### A comparison of mean nearest-neighbour distance, formation energy and density in crystals of space group P31m that contain sulfur

This table reports calculated mean nearest-neighbour distance, formation energy and density for 10 crystals of space group P31m that contain sulfur. All values come from PBEsol calculations performed in VASP 6.6.1.

```
crystal        mean nearest-neighbour distance (Å)  formation energy (eV/atom)  density (g/cm³)
Cd6Te5S                                      2.692                      -0.406             5.73
Cd6Te3Se2S                                   2.636                      -0.451             5.65
Cd6Te3SeS2                                   2.617                      -0.451             5.56
Cd12Te2SeS9                                  2.552                      -0.549             5.15
Zn3Hg3TeSe2S3                                2.425                      -0.396             6.59
Zn6Te3SeS2                                   2.420                      -0.519             5.29
AlGa2Ag3S6                                   2.405                      -0.517             5.19
GaIn2Cu3Se3S3                                2.353                      -0.394             5.23
Na6S5O                                       2.267                      -0.900             2.09
Zn3Si2GeC3S3                                 2.039                      -0.127             4.46
```

Crystals with a higher density tend to have a larger mean nearest-neighbour distance as well, although the trend is not without exceptions. An exception is Zn3Hg3TeSe2S3. Its density (6.59 g/cm³) is higher than that of Cd6Te3Se2S (5.65 g/cm³), yet its mean nearest-neighbour distance, 2.425 Å, is smaller than the 2.636 Å of Cd6Te3Se2S.

Zn6Te3SeS2 and Cd12Te2SeS9 likewise do not follow the tendency. Zn6Te3SeS2 shows the higher density, 5.29 g/cm³ compared with 5.15 g/cm³ for Cd12Te2SeS9, but its mean nearest-neighbour distance, 2.420 Å, is smaller than the 2.552 Å of Cd12Te2SeS9. The mean density is 5.66 g/cm³ for the 6 entries that contain tellurium and 4.24 g/cm³ for all other entries.